**Gap between filled and empty levels and change in volume per atom for a set of point defects in crystals that contain strontium**

This table contains the gap between filled and empty levels and change in volume per atom of 10 point defects in crystals that contain strontium. All values were obtained from calculations with r2SCAN in VASP.

```
crystal	crystal structure	defect	gap between filled and empty levels (eV)	change in volume (%)
SrO	rock salt	Se-doped, cell of 32 atoms	3.491	5.02
SrCaTi2O6	I-42m	Pb-doped, cell of 40 atoms	2.528	0.32
SrTa2O6	P4/mmm	Nb-doped, cell of 36 atoms	2.456	0.00
Sr4As2O	I4/mmm	Sb-doped, cell of 35 atoms	1.542	1.32
Sr2SiCN4	C2/m	Sb-doped, cell of 32 atoms	0.643	0.79
Sr3HfTi2O9	P-3m1	Bi-doped, cell of 30 atoms	0.179	5.59
SrLiTiH6	F-43m	Cd-doped, cell of 36 atoms	0.000	2.91
SrSi2	P4_132	Ni-doped, cell of 24 atoms	0.000	-1.36
SrSiO3	cubic perovskite	Ga-doped, cell of 40 atoms	0.000	2.76
SrLiSb	Pnma	Si-doped, cell of 24 atoms	0.000	-1.66
```

The gap between filled and empty levels does not appear to follow the change in volume per atom in any consistent way across this set of crystals. The mean gap between filled and empty levels is 1.699 eV for the 6 crystals that contain oxygen and 0.161 eV for those that do not.